**Crystals of space group R-3m that contain bismuth: calculated density of states near the Fermi level and density**

The following table gives density of states near the Fermi level and density for 13 crystals of space group R-3m that contain bismuth. The values were obtained with PBE, as implemented in GPAW.

| crystal | DOS within 0.2 eV of the Fermi level (states/eV per atom) | density (g/cm³) |
|---|---|---|
| GaPb6Bi | 0.625 | 10.3 |
| GaFe3Bi | 0.586 | 9.6 |
| SnBi | 0.605 | 9.0 |
| InBi | 0.611 | 8.9 |
| GaInBi2 | 0.631 | 8.6 |
| BiTe | 0.671 | 8.3 |
| GaCd6Bi | 0.390 | 8.0 |
| CaZrBi2 | 0.281 | 7.5 |
| Zn6GaBi | 0.332 | 7.5 |
| Zn6InBi | 0.360 | 7.4 |
| Zn6AlBi | 0.357 | 7.0 |
| Ca4Ag2PbBi | 0.286 | 5.9 |
| Ca4Cu2PbBi | 0.285 | 5.5 |

The density of states near the Fermi level and the density tend to rise together: a higher density of states near the Fermi level usually comes with a higher density. The tendency fails for BiTe and GaFe3Bi. Although BiTe has the higher density of states near the Fermi level, 0.671 states/eV per atom against 0.586 states/eV per atom, its density of 8.3 g/cm³ is lower than the 9.6 g/cm³ of GaFe3Bi. CaZrBi2 and Ca4Cu2PbBi have almost the same density of states near the Fermi level (0.281 states/eV per atom and 0.285 states/eV per atom) but clearly different density (7.5 g/cm³ and 5.5 g/cm³). The series Zn6AlBi 7.0 g/cm³, Zn6GaBi 7.5 g/cm³, Zn6InBi 7.4 g/cm³ differs in one element only, taken down its group, but the density shows no consistent direction. Of the crystals in the table, 3 contain calcium. Their mean density is 6.3 g/cm³, while the others average 8.5 g/cm³.